Elastic constant C12, transverse speed of sound, shear modulus and volume per atom across crystals of two elements

These are calculated values, not measured ones: elastic constant C12, transverse speed of sound, shear modulus and volume per atom for 11 crystals of two elements, computed with PET-OMAD-S using UPET 0.3.1.

```
crystal             C12 (GPa)  transverse speed of sound (km/s)  shear modulus (GPa)  volume per atom (Å³)
Ge3N4 (P6_3/m)          152.3                               3.9                 79.1                12.367
TiAl2 (fluorite)         61.0                               2.2                 13.9                19.375
SiGe (R-3m)              47.3                               3.4                 45.4                21.226
Ag2F (CdI2 type)         70.3                               1.7                 25.7                14.337
TaCo3 (Cu3Au type)      184.2                               3.4                146.8                11.549
AlSb (NiAs type)         65.6                               1.8                 17.1                23.069
LiZn (Fd-3m)             39.4                               2.5                 27.7                13.871
MgHg (CsCl type)         46.8                               1.3                 15.0                20.267
Ta2C (CdI2 type)        117.2                               2.7                110.0                13.586
AlIr (CsCl type)        165.8                               2.9                113.7                13.353
Al3Pt (P-6m2)            93.0                               1.9                 26.1                15.566
```

Of all entries, TaCo3 has the highest elastic constant C12 (184.2 GPa), while the elastic constant C12 of LiZn is lowest (39.4 GPa). There is a tendency for the elastic constant C12 to be lower where the volume per atom is larger. AlSb and LiZn go against this: the volume per atom of AlSb is larger (23.069 Å³ against 13.871 Å³), yet its elastic constant C12 is higher (65.6 GPa against 39.4 GPa).